**Crystals that contain nitrogen: band gaps**

Here are calculated band gaps for 9 crystals that contain nitrogen. The calculations were done with WC in Quantum ESPRESSO 7.5. I used structures that had already been relaxed with PBE. The mean atomic mass needs no calculation and follows directly from each formula.

```
crystal           mean atomic mass (u)  band gap (eV)
Ta4Nb2CN5 (Pm)                      83            0.0
ZrHfN2 (P-3m1)                      74            0.0
ZrRuMo4N6 (P3m1)                    55            0.0
HfTiCr2N4 (P2/m)                    48            0.0
AlGaIn2N4 (P3m1)                    48            0.4
Ga2InBN4 (Pm)                       40            1.1
Sc2AlGaN4 (Cm)                      30            1.0
ZrSi5N8 (I-4)                       25            3.2
Si3N4 (I-43d)                       20            3.9
```

Crystals with a larger band gap mostly have a lower mean atomic mass, though not in every case. Ga2InBN4 does not fit the trend. Compared with Sc2AlGaN4, its band gap is larger (1.1 eV against 1.0 eV), while its mean atomic mass is higher (40 u against 30 u).

Keep in mind that some of these crystals exist only on paper. Whether all of them can be made is not something these calculations show.